# Calculated Poisson's ratio, Debye temperature and maximum zone-centre phonon frequency without LO shift for crystals of space group Cm that contain selenium

The Poisson's ratio, Debye temperature and maximum zone-centre phonon frequency without LO shift of 9 crystals of space group Cm that contain selenium follow. They were calculated with UPET 0.3.1, using PET-OMat-S+D3(BJ). The mass column needs no calculation. The formula fixes it.

```
crystal      mean atomic mass (u)  Poisson's ratio  elastic Debye temperature (K)  max. phonon at Γ, no LO shift (cm⁻¹)
Cd4TeSeS2                   90.04            0.376                          176.2                                266.67
ZnAlCuSe3                   65.47            0.324                          277.7                                383.72
MgCd5SeS5                   68.80            0.372                          214.6                                347.52
MgMnSe2                     59.30            0.380                          211.7                                316.10
Cd5SnSeS5                   76.67            0.364                          180.4                                303.68
Bi3SbTe5Se                 146.57            0.286                          161.5                                158.75
Cd3PbSe4                   107.54            0.361                          136.7                                193.97
Cd5HgTe3Se3                115.20            0.375                          146.8                                179.51
ZnInCuSe3                   80.11            0.337                          231.1                                229.58
```

There is a positive tendency. Where the Debye temperature is higher, the maximum zone-centre phonon frequency without LO shift is mostly higher too. An exception: Bi3SbTe5Se has a higher Debye temperature than Cd3PbSe4 (161.5 K against 136.7 K). Its maximum zone-centre phonon frequency without LO shift is lower all the same (158.75 cm⁻¹ against 193.97 cm⁻¹). The mean Debye temperature is 170.9 K for the 5 crystals that contain cadmium, and 220.5 K for the rest.